For 10 crystals that contain aluminium, we calculated the mean nearest-neighbour distance, density and formation energy with PET-OMAD-S+D3(BJ), using UPET, and collect the results in the following table. No calculation is needed for the mean atomic mass, which follows from the formula.

| crystal | mean nearest-neighbour distance (Å) | density (g/cm³) | mean atomic mass (u) | formation energy (eV/atom) |
|---|---|---|---|---|
| AlB2N3 (Imm2) | 1.607 | 3.5 | 15 | −1.26 |
| Sc2AlN3 (C2/m) | 2.116 | 4.4 | 26 | −1.91 |
| Al2S3 (Cc) | 2.217 | 2.5 | 30 | −1.13 |
| Al2InN3 (R3) | 1.921 | 4.9 | 35 | −0.99 |
| Al2Cu2SeS3 (C2) | 2.259 | 4.1 | 45 | −0.79 |
| Al4Se3S (P3m1) | 2.401 | 3.5 | 47 | −0.66 |
| Al5In3As4P4 (P1) | 2.408 | 4.1 | 56 | −0.31 |
| AlGa7As5P3 (Cm) | 2.368 | 4.8 | 61 | −0.31 |
| AlB3Sb3As (R3m) | 2.224 | 5.5 | 62 | 0.37 |
| AlGaInAs3 (Cm) | 2.456 | 5.1 | 73 | −0.24 |

In most cases, a higher mean atomic mass goes together with a larger mean nearest-neighbour distance. The trend does not hold for AlB3Sb3As and Al4Se3S. Although AlB3Sb3As has the higher mean atomic mass of the two (62 u against 47 u), its mean nearest-neighbour distance is smaller than that of Al4Se3S (2.224 Å against 2.401 Å). The largest mean nearest-neighbour distance in the table belongs to AlGaInAs3, with 2.456 Å, and the smallest mean nearest-neighbour distance to AlB2N3, with 1.607 Å.